Calculations with PBE in GPAW give the lattice parameter a and density of states near the Fermi level of the 10 crystals of space group F-43m listed in the table below. The mean atomic mass in the table is not a result of the calculations. It follows directly from the formula.

```
crystal,mean atomic mass (u),a (Å),DOS within 0.2 eV of the Fermi level (states/eV per atom)
HfCo4Mo,85,6.7456,1.721
Au4PbBi,201,8.1219,0.360
ZnBe4Cu,27,6.1094,0.154
AgAu2Sn,155,6.8190,0.276
ZrAg5,105,7.6810,0.651
InAu2Sn,157,7.0890,0.481
HfTiW4,160,7.5469,0.428
ZrTiIr4,151,7.3433,1.116
Mg2CuGe,46,6.5607,0.438
ZrPd5,104,7.3616,0.729
```

Of all the crystals in the table, HfCo4Mo has the highest density of states near the Fermi level, 1.721 states/eV per atom, and ZnBe4Cu the lowest, 0.154 states/eV per atom. In this set of crystals, knowing the density of states near the Fermi level tells us little about the mean atomic mass. The two show no clear connection.